The table lists the volume per atom and density of states near the Fermi level of 12 crystals of space group Pmmm, all calculated with PBE in CP2K.

| crystal | volume per atom (Å³) | DOS within 0.2 eV of the Fermi level (states/eV per atom) |
|---|---|---|
| CdSnH3F3 | 17.714 | 0.12 |
| NiPtS2 | 17.588 | 0.23 |
| Zn4Cu2AuRh | 14.117 | 0.35 |
| Ta3Si5 | 15.460 | 0.38 |
| TaW2Mo | 16.370 | 0.40 |
| Zr2TaWSi4 | 16.571 | 0.56 |
| HfTi2TaSi4 | 15.777 | 0.57 |
| HfTi2NbSi4 | 15.816 | 0.58 |
| HfTi2VSi4 | 15.021 | 0.60 |
| Hf2TiMoSi4 | 16.040 | 0.60 |
| VMoSi2 | 13.749 | 0.72 |
| TaGaNi3Cu3 | 12.613 | 0.99 |

Crystals with a larger volume per atom tend to have a lower density of states near the Fermi level. Not every pair fits, however. Compared with Zn4Cu2AuRh, Hf2TiMoSi4 has the larger volume per atom, 16.040 Å³ against 14.117 Å³, and still its density of states near the Fermi level of 0.60 states/eV per atom is higher than the 0.35 states/eV per atom of Zn4Cu2AuRh. The highest density of states near the Fermi level belongs to TaGaNi3Cu3 (0.99 states/eV per atom) and the lowest to CdSnH3F3 (0.12 states/eV per atom).

Calculations like these cannot confirm that every one of these crystals is obtainable, and a number of them exist only on paper.